The values in the following table, the transverse speed of sound and formation energy of 8 crystals that contain gallium, were obtained from MACE-MPA-0+D3(BJ) calculations in MACE.

```
crystal         structure  transverse speed of sound (km/s)  formation energy (eV/atom)
Sc2AlGaO6              R3                             4.476                     −3.1668
Al4GaP5              Imm2                             3.964                     −0.5477
Al2Ga2InP5             Pm                             3.321                     −0.4112
AlGaBi2O6             R-3                             2.857                     −2.0238
Mg2Zn4Ga3InO12         Pm                             2.763                     −1.9285
AlGa5SbAs5             P2                             2.529                     −0.2899
Ga3In2As5              Cm                             2.190                     −0.2462
AlGaIn8As10            Cm                             2.046                     −0.2095
```

Crystals with a higher formation energy tend to have a lower transverse speed of sound. Not every pair fits, however. Compared with AlGaBi2O6, Al4GaP5 has the higher formation energy, −0.5477 eV/atom against −2.0238 eV/atom, and still its transverse speed of sound of 3.964 km/s is higher than the 2.857 km/s of AlGaBi2O6. The highest transverse speed of sound belongs to Sc2AlGaO6 (4.476 km/s) and the lowest to AlGaIn8As10 (2.046 km/s). If we separate the 3 crystals that contain arsenic from the rest, their mean transverse speed of sound is 2.255 km/s, compared with 3.476 km/s for the rest.